**Calculated shear modulus, bulk modulus, mean nearest-neighbour distance and band gap of crystals that contain zinc**

We report calculated shear modulus, bulk modulus, mean nearest-neighbour distance and band gap for 8 crystals that contain zinc. Calculations used LDA in GPAW 26.7.0. Such calculations give no indication of whether every crystal here can be made. Some are hypothetical.

```
crystal       structure  shear modulus (GPa)  bulk modulus (GPa)  mean nearest-neighbour distance (Å)  band gap (eV)
MgZnCdHgTe4         I-4                   17               46.82                               2.6590            0.8
MgZnAg2         Heusler                   30              104.84                               2.7218            0.0
ZnAu          CsCl type                   27              159.51                               2.6857            0.0
MgZnCd2Te4          I-4                   17               46.79                               2.6582            1.2
ZnGeP2            I-42d                   54               90.22                               2.3181            1.0
MgZnSeS            P3m1                   23               64.89                               2.3879            1.6
TiZnCu2         Heusler                   63              166.34                               2.5253            0.0
Zn3Sn        Cu3Au type                    7               76.64                               2.8655            0.0
```

The shear modulus ranges from 7 GPa for Zn3Sn to 63 GPa for TiZnCu2. Crystals with a higher bulk modulus tend to have a higher shear modulus. Compared with ZnGeP2, ZnAu has a higher bulk modulus (159.51 GPa against 90.22 GPa), while its shear modulus is lower (27 GPa against 54 GPa).